The table gives ionisation energy and band gap for 8 films with (100) faces, calculated with rSCAN in VASP. Structures come from an earlier relaxation with r2SCAN.

```
crystal         crystal structure    film  ionisation energy (eV)  band gap (eV)
HfSnO4(100)                  Cmmm  13.4 Å                    7.83           1.92
GaB2N3(100)                  Imm2   4.1 Å                    5.89           1.38
BSbO4(100)                    I-4   9.6 Å                    6.97           3.13
GeO2(100)                  rutile  11.1 Å                    8.86           2.76
HfO2(100)                  Pca2_1  10.4 Å                    7.49           4.65
BaCdAsF(100)               P4/nmm   4.4 Å                    3.79           1.05
ZrSO(100)                  P4/nmm   7.2 Å                    6.19           2.18
Mg5Te3Se2(100)               C2/m  13.7 Å                    5.47           1.69
```

Broadly, ionisation energy rises with band gap. The tendency fails for BSbO4(100) and HfSnO4(100): band gap 3.13 eV against 1.92 eV, ionisation energy 6.97 eV against 7.83 eV. The crystal with the larger band gap, BSbO4(100), has the lower ionisation energy. Band gap ranges from 1.05 eV for BaCdAsF(100) to 4.65 eV for HfO2(100).